This table holds calculated mean nearest-neighbour distance, work function and density of states near the Fermi level for 8 films that contain hafnium. The method is PBE, and the program is GPAW.

| crystal | crystal structure | film | mean nearest-neighbour distance (Å) | work function (eV) | DOS within 0.2 eV of the Fermi level (states/eV per atom) |
|---|---|---|---|---|---|
| HfTaNbC3(110) | I4mm | 9.1 Å | 2.171 | 3.475 | 0.241 |
| Hf2TiN3(001) | I4/mmm | 13.5 Å | 2.173 | 2.307 | 0.372 |
| ZrHfSi2(010) | P2_1/m | 5.7 Å | 2.549 | 3.757 | 0.404 |
| HfNi(001) | – | 10 Å, Hf at the surface | 2.592 | 4.033 | 0.804 |
| HfAl3(100) | I4/mmm | 8.0 Å | 2.833 | 4.265 | 0.527 |
| HfGa(11-20) | WC type | 9.4 Å | 2.852 | 3.183 | 0.867 |
| ScHf2(11-20) | – | 10 Å, Sc at the surface | 3.041 | 3.007 | 0.871 |
| ScHf3(10-10) | – | 11 Å, Sc at the surface | 3.089 | 3.294 | 1.098 |

Crystals with a higher density of states near the Fermi level mostly have a larger mean nearest-neighbour distance too. Compare HfNi(001) and HfAl3(100). The density of states near the Fermi level of HfNi(001) is higher, 0.804 states/eV per atom against 0.527 states/eV per atom, but its mean nearest-neighbour distance is smaller: 2.592 Å against 2.833 Å.